Table of change in volume per atom and distance to the site's neighbours for point defects in crystals that contain molybdenum

Here are change in volume per atom and distance to the site's neighbours for 9 point defects in crystals that contain molybdenum. The calculations used PET-MAD-S 1.6 and were carried out in UPET 0.3.1.

\begin{tabular}{lrrrr}
\hline
crystal & crystal structure & defect & change in volume (\%) & mean distance to neighbours (Å) \\
\hline
Mo5Si3 & I4/mcm & 16.7\% In & 4.5 & 2.6906 \\
WMoN2 & P3m1 & F-doped, cell of 32 atoms & 1.7 & 2.3772 \\
TaMoCN & P3m1 & 25\% B & 1.1 & 2.2677 \\
TaWMo & I4mm & 20\% Nb & 0.9 & 2.9827 \\
MoSi2C3 & P3m1 & B-doped, cell of 48 atoms & 0.4 & 2.0615 \\
Nb2AlMo2C3 & P6\_3/mmc & 6.25\% W & -0.1 & 2.0879 \\
TiMoN & P3m1 & O-doped, cell of 27 atoms & -0.1 & 2.1467 \\
AlMoB & Cmcm & Ga-doped, cell of 30 atoms & -0.1 & 2.3342 \\
Re3MoO12 & Pmmm & V-doped, cell of 32 atoms & -0.2 & 1.8714 \\
\hline
\end{tabular}

A larger change in volume per atom tends to go with a larger distance to the site's neighbours. F-doped WMoN2 and TaWMo with 20% Nb run against this tendency. The change in volume per atom of F-doped WMoN2 is larger, at 1.7 % against 0.9 %. Yet its distance to the site's neighbours is smaller, at 2.3772 Å against 2.9827 Å. B-doped MoSi2C3 and O-doped TiMoN likewise break the pattern. The change in volume per atom is larger for B-doped MoSi2C3 (0.4 %) than for O-doped TiMoN (−0.1 %). The distance to the site's neighbours of B-doped MoSi2C3 (2.0615 Å) is still smaller than that of O-doped TiMoN (2.1467 Å). The distance to the site's neighbours ranges from 1.8714 Å for V-doped Re3MoO12 to 2.9827 Å for TaWMo with 20% Nb.